Calculated band gaps of crystals of space group C2/m that contain sulfur

I have now computed band gaps for 15 crystals of space group C2/m that contain sulfur with r2SCAN, running VASP, and the results are collected in the following table. Before these calculations, the structures had been relaxed with PBE. The mean atomic mass in the table is not a calculated result. It follows directly from the formula of each crystal. Calculations of this kind do not show whether all of these crystals can be made, and some of them exist only on paper.

```
crystal     mean atomic mass (u)  band gap (eV)
Pb6S5O                    118.29          0.608
KAu3S2                    115.69          1.451
AuSbS2                     95.71          0.000
Co3Bi2S2                   94.13          0.000
InAuS2                     93.98          0.000
Cs2LaLuS4                  88.49          2.631
ScTaPb2S6                  83.27          0.911
GaAuS2                     82.70          0.000
Rb2LaLuS4                  76.63          2.820
K2LaLuS4                   65.04          2.846
MgBe2Pb2S5                 61.70          0.702
Na2LaLuS4                  61.01          2.833
Ge6SeS5                    56.25          0.000
Nb2S5                      49.44          0.000
V2NiS4                     41.26          0.000
```

I see no clear relation between band gap and mean atomic mass in this table. In the series Na2LaLuS4 2.833 eV, K2LaLuS4 2.846 eV, Rb2LaLuS4 2.820 eV, Cs2LaLuS4 2.631 eV, only one element changes, moving down a group, but the band gap does not change in one direction throughout.